The density of states near the Fermi level and work function of films with (0001) faces

The 16 films with (0001) faces in the table below are compared by their density of states near the Fermi level and work function. Every entry is a calculated value, obtained with PBE as implemented in VASP. Before these calculations, the structures were relaxed with a different method, PBEsol.

| crystal | crystal structure | film | DOS within 0.2 eV of the Fermi level (states/eV per atom) | work function (eV) |
|---|---|---|---|---|
| Zn(0001) | hcp | 11.6 Å | 0.2 | 4.149 |
| CdAg3(0001) | P6_3/mmc | 7.1 Å | 0.3 | 4.343 |
| Ta5Ge6As4(0001) | – | 11 Å, As at the surface | 0.3 | 4.280 |
| TaGeAs(0001) | – | 9 Å, As at the surface | 0.4 | 4.393 |
| Li3Ga2(0001) | R-3m | 9.2 Å | 0.5 | 4.158 |
| WMoSi4(0001) | – | 9 Å, Mo at the surface | 0.5 | 4.178 |
| NbSi2(0001) | P6_422 | 4.4 Å | 0.6 | 4.339 |
| TaAlGe(0001) | – | 9 Å, Al at the surface | 0.6 | 4.163 |
| Zr3CN(0001) | – | 10 Å, C at the surface | 0.7 | 4.542 |
| W2Mo5(0001) | R-3m | 6.3 Å | 1.0 | 3.912 |
| Ti(0001) | P6/mmm | 9.3 Å | 1.1 | 3.335 |
| Ta2Co9W(0001) | R-3m | 18.4 Å | 1.2 | 4.883 |
| NiPt2(0001) | CdI2 type | 19.4 Å | 1.4 | 5.340 |
| ZrTi3(0001) | P6_3/mmc | 9.4 Å | 1.6 | 4.332 |
| Ti3In(0001) | P6_3/mmc | 9.5 Å | 1.7 | 4.229 |
| Y(0001) | hcp | 8.4 Å | 2.2 | 3.288 |

The spread in work function is bounded by Y(0001), at 3.288 eV, and NiPt2(0001), at 5.340 eV. Knowing the work function of one of these crystals says little about its density of states near the Fermi level.